Summary of shear modulus and elastic constant C11 for crystals that contain barium

For 10 crystals that contain barium we calculated the shear modulus and elastic constant C11 with PBE, running CP2K 2026.2, and the results are summarised below. The mean atomic mass follows from the formula alone and needs no calculation.

| crystal | structure | shear modulus (GPa) | C11 (GPa) | mean atomic mass (u) |
|---|---|---|---|---|
| BaTiO3 | cubic perovskite | 108 | 278.65 | 46.64 |
| Ba2TiTaO6 | P4/mmm | 101 | 288.01 | 59.95 |
| Ba2TiSnO6 | Fm-3m | 94 | 248.18 | 53.72 |
| BaNbO3 | cubic perovskite | 92 | 310.58 | 55.65 |
| BaSnO3 | cubic perovskite | 87 | 225.94 | 60.81 |
| BaRuO3 | cubic perovskite | 86 | 260.90 | 57.28 |
| Ba2TiPbO6 | Fm-3m | 80 | 230.26 | 62.57 |
| BaCaZn2Ge2 | P-6m2 | 29 | 100.71 | 75.57 |
| BaPd2AsP | P4mm | 28 | 128.46 | 91.21 |
| Ba6SnPbO2 | Fm-3m | 25 | 67.47 | 118.19 |

At the top end, BaTiO3 reaches a shear modulus of 108 GPa, and at the bottom end Ba6SnPbO2 has 25 GPa. On the whole, the shear modulus is lower where the mean atomic mass is higher. Compare Ba2TiTaO6 and BaNbO3: 59.95 u against 55.65 u for the mean atomic mass, but 101 GPa against 92 GPa for the shear modulus, so the shear modulus of Ba2TiTaO6 is higher despite its higher mean atomic mass. The 4 crystals that contain titanium have a mean shear modulus of 96 GPa, against 58 GPa for the rest. Whether each of these crystals can actually be made is not something these calculations show. Some exist only on paper.